### Crystals that contain erbium with their calculated maximum atomic spin moment and degree of spin polarisation near the Fermi level

For each of 10 crystals that contain erbium, the table shows the maximum atomic spin moment and degree of spin polarisation near the Fermi level. These figures were computed with PBEsol, using FLEUR.

```
crystal     structure  max. spin moment of an atom (μB)  degree of spin polarisation (%)
ErSc          WC type                             2.388                             80.4
ErYCdHg         F-43m                             2.394                             86.5
ErYInCd         F-43m                             2.405                             84.9
ErYCdAg         F-43m                             2.413                             85.7
ErYZnCd         F-43m                             2.420                             82.8
ErAl2     cubic Laves                             2.454                             90.8
ErPt2Si2       I4/mmm                             2.462                             82.8
ErAl3      Cu3Au type                             2.493                             92.3
ErP         rock salt                             2.675                             95.9
Er2BiO2        I4/mmm                             2.686                             97.6
```

- At one end of the maximum atomic spin moment column stands Er2BiO2 with 2.686 μB. At the other end stands ErSc with 2.388 μB.
- As a rule here, the degree of spin polarisation near the Fermi level is higher in crystals whose maximum atomic spin moment is larger.
- Compare ErPt2Si2 with ErYCdHg. With 2.462 μB against 2.394 μB, ErPt2Si2 has the larger maximum atomic spin moment. Its degree of spin polarisation near the Fermi level, however, is lower, at 82.8 % against 86.5 %.
- Taken as a group, the 4 crystals that contain cadmium have a mean maximum atomic spin moment of 2.408 μB. The remaining crystals have a mean of 2.526 μB.